## Results for crystals of space group Pnnm: volume per atom and formation energy

The volume per atom and formation energy shown here for 16 crystals of space group Pnnm come from PBE calculations run in VASP 6.6.1.

| crystal | volume per atom (Å³) | formation energy (eV/atom) |
|---|---|---|
| Al2O3 | 13.83 | -2.944 |
| Mg3B2O6 | 9.55 | -2.674 |
| Mg3B2S6 | 18.57 | -0.932 |
| Nd2MnGe2P | 21.17 | -0.737 |
| Mg3B2Se6 | 21.96 | -0.669 |
| FeSe2 | 16.66 | -0.360 |
| NdFe2Co2Ge2 | 15.14 | -0.314 |
| CoNiAs2 | 14.12 | -0.273 |
| NiSb2 | 21.59 | -0.201 |
| CoSb2 | 20.44 | -0.163 |
| CuS2 | 16.72 | -0.104 |
| Sr3Ni8Pb3 | 19.93 | -0.053 |
| Cr2RuBC | 9.61 | -0.042 |
| Y3MnCo | 23.41 | -0.010 |
| Fe2RuBC | 9.25 | 0.081 |
| Co2PbBi3 | 23.92 | 0.264 |

The largest volume per atom in the table belongs to Co2PbBi3 (23.92 Å³), the smallest to Fe2RuBC (9.25 Å³). Volume per atom shows no clear dependence on formation energy here. Averaged over the 5 crystals that contain boron, the volume per atom is 13.79 Å³. For the rest it is 18.81 Å³.